The 10 crystals that contain scandium in this table are compared by volume per atom and density. The calculations used MACE-MPA-0 and were run in MACE 0.3.16. The mean atomic mass follows from the formula of each crystal and therefore does not depend on the calculations.

<table>
<tr><th>crystal</th><th>structure</th><th>volume per atom (Å³)</th><th>density (g/cm³)</th><th>mean atomic mass (u)</th></tr>
<tr><td>Sc2BiClO4</td><td>P4/mmm</td><td>18.034</td><td>4.6</td><td>50</td></tr>
<tr><td>Sc2BiN3</td><td>Immm</td><td>13.489</td><td>7.0</td><td>57</td></tr>
<tr><td>ScGa2InN4</td><td>P-42m</td><td>13.448</td><td>5.5</td><td>44</td></tr>
<tr><td>YSc2In2N5</td><td>Immm</td><td>12.830</td><td>6.2</td><td>48</td></tr>
<tr><td>Sc2Zn2O5</td><td>P6_3/mmc</td><td>12.576</td><td>4.4</td><td>33</td></tr>
<tr><td>ScZrN2</td><td>P4/mmm</td><td>11.809</td><td>5.8</td><td>41</td></tr>
<tr><td>Y2Sc4AlGa3In2N12</td><td>C2</td><td>11.680</td><td>5.9</td><td>41</td></tr>
<tr><td>ScAl3C3</td><td>P6_3/mmc</td><td>11.601</td><td>3.3</td><td>23</td></tr>
<tr><td>ScNbO4</td><td>P-4m2</td><td>10.882</td><td>5.1</td><td>34</td></tr>
<tr><td>ScAl2BN4</td><td>Pm</td><td>10.374</td><td>3.3</td><td>21</td></tr>
</table>

In most of the table, where the mean atomic mass is higher, the volume per atom is larger as well. Compare Y2Sc4AlGa3In2N12 (mean atomic mass 41 u, volume per atom 11.680 Å³) with Sc2Zn2O5 (mean atomic mass 33 u, volume per atom 12.576 Å³). The mean atomic mass is higher for Y2Sc4AlGa3In2N12, but the volume per atom is smaller, contrary to the tendency. The mean volume per atom is 11.218 Å³ for the 3 crystals that contain aluminium and 13.295 Å³ for all others. The volume per atom is largest for Sc2BiClO4 (18.034 Å³) and smallest for ScAl2BN4 (10.374 Å³).